Crystals that contain sulfur: volume per atom and density

Listed below are 9 crystals that contain sulfur with their volume per atom and density. These are calculated values, obtained with PBE+D3(BJ) in VASP.

```
crystal        structure  volume per atom (Å³)  density (g/cm³)
AsHS3                R-3                  16.2            3.527
SiS2            P6_3/mmc                  17.4            2.927
ZrMoS4              Pmma                  19.1            4.566
NbWTe2S2           P-6m2                  20.8            7.938
TiSn3Se4S4          P3m1                  23.0            5.103
GaInSeS              R3m                  25.1            4.894
Sb2TeS2              R3m                  25.9            5.583
HgS             wurtzite                  26.0            7.426
Bi2Sb2TeSe3S2         Cm                  27.3            6.625
```

At 27.3 Å³, the volume per atom of Bi2Sb2TeSe3S2 is the largest in the table. That of AsHS3, at 16.2 Å³, is the smallest. There is a general tendency for the volume per atom to be larger where the density is higher. This does not hold for NbWTe2S2 and Sb2TeS2. The density of NbWTe2S2 is higher, at 7.938 g/cm³ against 5.583 g/cm³, but its volume per atom is smaller, at 20.8 Å³ against 25.9 Å³. Density, in g/cm³, is 1.6605 times the mean atomic mass in u divided by the volume per atom in Å³. The 3 crystals that contain selenium have a mean volume per atom of 25.1 Å³, the others one of 20.9 Å³.